**Table of Young's modulus and transverse speed of sound for crystals that contain barium**

Below are calculated values of Young's modulus and transverse speed of sound for 15 crystals that contain barium. The calculations used PBEsol in the unnamed code. The mean atomic mass needs no calculation. The formula fixes it.

```
crystal,structure,Young's modulus (GPa),transverse speed of sound (km/s),mean atomic mass (u)
Ba2SbPO6,Fm-3m,191,3.323,52.3
BaSeO3,P2_1/m,65,2.225,52.9
Ba2ZrGeO6,Amm2,198,3.494,53.5
BaTi2PbO6,Fm-3m,270,3.852,53.6
BaSrHfTiO6,Pmm2,228,3.642,54.7
Ba2TaAlO6,Fm-3m,262,3.691,57.9
BaSrPbF6,P3m1,71,2.151,60.7
Ba2Ca3As2O2,I4/mmm,73,2.574,64.1
BaSrO2,P-3m1,98,2.536,64.2
Ba3In2Cl2O5,I4/mmm,88,2.384,66.0
Ba2ZrPbO6,Fm-3m,199,3.268,66.9
BaSrPCl,P4/mmm,59,2.415,72.8
Ba2HfTaO6,Fm-3m,242,3.299,73.0
BaAuSi2Ge,I4mm,113,2.457,92.6
Ba3GaO,Pm-3m,46,1.811,99.5
```

BaTi2PbO6 has the highest Young's modulus in the table, at 270 GPa. Ba3GaO has the lowest, at 46 GPa. Where the Young's modulus is higher, the transverse speed of sound is mostly higher too.

BaSrPbF6 and BaSrPCl do not fit the tendency. The Young's modulus is 71 GPa for BaSrPbF6 and 59 GPa for BaSrPCl. The transverse speed of sound is 2.151 km/s for BaSrPbF6 and 2.415 km/s for BaSrPCl, so the transverse speed of sound of BaSrPbF6 is lower. Ba2ZrPbO6 and Ba2SbPO6 form a further exception. Ba2ZrPbO6 has the higher Young's modulus, 199 GPa against 191 GPa, yet its transverse speed of sound is lower, 3.268 km/s against 3.323 km/s. The 12 crystals that contain oxygen have a mean Young's modulus of 163 GPa. The others have a mean of 81 GPa.